The density and longitudinal speed of sound of crystals that contain oxygen

Calculations with SevenNet-0 in SevenNet provide the density and longitudinal speed of sound of 11 crystals that contain oxygen, which are set out in the table below.

| crystal | structure | density (g/cm³) | longitudinal speed of sound (km/s) |
|---|---|---|---|
| Al2O3 | R-3 | 3.69 | 9.675 |
| CsKPbH6O6 | R3 | 4.23 | 2.842 |
| MgZn2CdO4 | P3m1 | 5.12 | 5.518 |
| YInCd2O5 | P6_3/mmc | 5.96 | 5.178 |
| Ba2NbO4 | I4/mmm | 6.10 | 4.719 |
| BaSrHfTiO6 | F-43m | 6.70 | 6.598 |
| ZnIn4HgO8 | F-43m | 7.18 | 4.995 |
| Ba2Hf2SO5 | I4/mmm | 7.51 | 5.767 |
| Ba2TaRuO6 | Fm-3m | 7.84 | 5.397 |
| SrHf2PbO6 | P4/mmm | 8.70 | 5.709 |
| Ir3RuO8 | R-3 | 11.20 | 5.945 |

The longitudinal speed of sound offers little guidance as to the density here, since the two show no clear connection across the table. Within this set, Al2O3 has the highest longitudinal speed of sound, at 9.675 km/s, whereas CsKPbH6O6 has the lowest longitudinal speed of sound, at 2.842 km/s.

Calculations like these leave open whether all of the crystals can be produced, and a number of them have so far existed only on paper.